The table below lists the ionisation energy, electron affinity and band gap of 8 films that contain tantalum. All values were calculated with revTPSS in VASP 6.6.1. Structural relaxation was not part of these runs. It had been done before, with PBEsol.

| crystal | crystal structure | film | ionisation energy (eV) | electron affinity (eV) | band gap (eV) |
|---|---|---|---|---|---|
| YTaO4(010) | P2_1/c | 9.9 Å | 7.363 | 3.6 | 3.73 |
| TaInO4(001) | – | 8 Å, O at the surface | 6.577 | 3.8 | 2.80 |
| TaNbO5(100) | Pmn2_1 | 3.8 Å | 6.742 | 3.8 | 2.91 |
| TaAlO4(010) | C2/c | 15.0 Å | 6.995 | 3.8 | 3.15 |
| Ta3In3Te4O8(001) | – | 8 Å, Te at the surface | 4.783 | 4.5 | 0.25 |
| Ta2O5(010) | Pmmn | 19.5 Å | 5.592 | 4.6 | 1.01 |
| MgTa2O6(100) | P4_2/mnm | 9.5 Å | 8.075 | 4.6 | 3.45 |
| Ta3In3Se4O8(001) | – | 8 Å, Se at the surface | 5.965 | 5.5 | 0.50 |

Of all crystals in the table, MgTa2O6(100) has the highest ionisation energy, at 8.075 eV, and Ta3In3Te4O8(001) the lowest, at 4.783 eV. Crystals with a higher ionisation energy tend to have a larger band gap as well. The ionisation energy of MgTa2O6(100) is higher than that of YTaO4(010), 8.075 eV compared with 7.363 eV, and still its band gap is smaller: 3.45 eV for MgTa2O6(100), 3.73 eV for YTaO4(010). For the 3 crystals that contain indium, the ionisation energy averages 5.775 eV. The others average 6.953 eV.